For 10 crystals of space group P3m1, the table gives the volume per atom, elastic constant C11 and elastic constant C44, all calculated in SevenNet 0.13.0 at the SevenNet-l3i5 level.

<table>
<tr><th>crystal</th><th>volume per atom (Å³)</th><th>C11 (GPa)</th><th>C44 (GPa)</th></tr>
<tr><td>MgBe3O4</td><td>8.22</td><td>288</td><td>38.8</td></tr>
<tr><td>MgZn2S3</td><td>21.16</td><td>105</td><td>20.8</td></tr>
<tr><td>Co2RhIr</td><td>12.80</td><td>401</td><td>97.9</td></tr>
<tr><td>TiNbCo8W2</td><td>12.25</td><td>369</td><td>54.9</td></tr>
<tr><td>Cd6TeSe2S3</td><td>29.00</td><td>65</td><td>12.4</td></tr>
<tr><td>TaVWC3</td><td>10.26</td><td>450</td><td>153.1</td></tr>
<tr><td>ZnCdCuO3</td><td>13.64</td><td>141</td><td>12.2</td></tr>
<tr><td>Al7Co4Ni3</td><td>12.95</td><td>180</td><td>46.0</td></tr>
<tr><td>NbMoN2</td><td>10.69</td><td>457</td><td>100.2</td></tr>
<tr><td>Zn5CoO6</td><td>12.41</td><td>179</td><td>32.5</td></tr>
</table>

On the whole, a higher elastic constant C11 goes along with a higher elastic constant C44 in this table. MgBe3O4 doesn't follow this tendency: its elastic constant C11 is higher than that of Al7Co4Ni3 (288 GPa against 180 GPa), yet its elastic constant C44 is lower (38.8 GPa against 46.0 GPa).